Calculated volumes per atom for crystals of three elements

The volumes per atom given here for 9 crystals of three elements were obtained by calculation, using revPBE as implemented in VASP 6.6.1. Unlike the other columns, the mean atomic mass was not calculated but taken from the formula of each crystal.

```
crystal          structure  volume per atom (Å³)  mean atomic mass (u)
LaRhGe3               I4mm                 20.55                 91.94
SrAuSi3               I4mm                 20.05                 73.77
CaSi2Sb2             P-3m1                 25.84                 67.95
BaNi2P2             I4/mmm                 19.14                 63.33
KTaO3     cubic perovskite                 13.29                 53.61
SrMn2P2              P-3m1                 18.82                 51.89
LiTaO3                 R3c                 11.08                 47.18
NaBe2Se2             P-6m2                 19.30                 39.79
Ti3AlC               Pm-3m                 14.82                 36.52
```

As a general tendency, the volume per atom is larger where the mean atomic mass is higher. Not every pair follows the trend. KTaO3, whose mean atomic mass is higher than that of NaBe2Se2 (53.61 u versus 39.79 u), has a volume per atom of 13.29 Å³, which is smaller than the 19.30 Å³ found for NaBe2Se2. Of all crystals in the table, CaSi2Sb2 has the largest volume per atom (25.84 Å³) and LiTaO3 the smallest (11.08 Å³).